## Computed Fermi velocity, mean nearest-neighbour distance and density for crystals that contain magnesium

For 11 crystals that contain magnesium, the table gives the Fermi velocity, mean nearest-neighbour distance and density as calculated with LDA in SIESTA. Mean atomic masses are taken from the formulas, not from the calculations.

| crystal | structure | mean Fermi velocity (×10⁵ m/s) | mean nearest-neighbour distance (Å) | density (g/cm³) | mean atomic mass (u) |
|---|---|---|---|---|---|
| MgPtSb | half-Heusler | 8.09 | 2.7140 | 9.2 | 114 |
| MgNi2Sn | Heusler | 6.63 | 2.6134 | 7.9 | 65 |
| MgBi | WC type | 10.39 | 3.1186 | 7.3 | 117 |
| MgGaNi2 | Heusler | 5.63 | 2.5034 | 7.3 | 53 |
| MgScAg2 | Heusler | 5.21 | 2.8420 | 6.7 | 71 |
| Mg2Bi | P-6m2 | 9.08 | 3.0829 | 5.7 | 86 |
| MgCuO2 | P-6m2 | 3.06 | 1.9908 | 4.7 | 30 |
| LiMgSn | half-Heusler | 8.54 | 2.7357 | 3.9 | 50 |
| MgZnS2 | P4/mmm | 2.58 | 2.5375 | 3.9 | 38 |
| MgCrPCl | R3m | 2.50 | 2.4789 | 3.3 | 36 |
| MgN2 | I4/mmm | 4.27 | 1.5650 | 3.0 | 17 |

Where the mean nearest-neighbour distance is larger, the Fermi velocity is mostly higher as well. MgScAg2 runs against this tendency: its mean nearest-neighbour distance is larger than that of MgPtSb (2.8420 Å vs. 2.7140 Å), but its Fermi velocity is lower (5.21 ×10⁵ m/s vs. 8.09 ×10⁵ m/s).